Computed lattice parameter a and density of crystals of the Cu3Au type

I ran LDA calculations in VASP for 9 crystals of the Cu3Au type, and the table collects the resulting lattice parameter a and density. The mean atomic mass is listed for reference. It is fixed by the formula rather than computed.

```
crystal  mean atomic mass (u)   a (Å)  density (g/cm³)
ZrOs3                     165  3.9255            18.17
Pd3Tc                     104  3.8271            12.33
Cu3Pd                      74  3.6164            10.43
MnNi3                      58  3.4522             9.32
In3As                     105  4.5175             7.55
GaSb3                     109  4.6174             7.34
In3Se                     106  4.6164             7.15
Ti3Cd                      64  4.0457             6.42
K3Pd                       56  5.0815             2.83
```

On the whole, the density goes down as the lattice parameter a goes up: where the lattice parameter a is larger, the density is usually lower. An example that does not fit is ZrOs3 against MnNi3: 3.9255 Å against 3.4522 Å in lattice parameter a, but 18.17 g/cm³ against 9.32 g/cm³ in density, so the density of ZrOs3 is higher. Of all the entries, K3Pd comes out with the largest lattice parameter a (5.0815 Å) and MnNi3 with the smallest (3.4522 Å).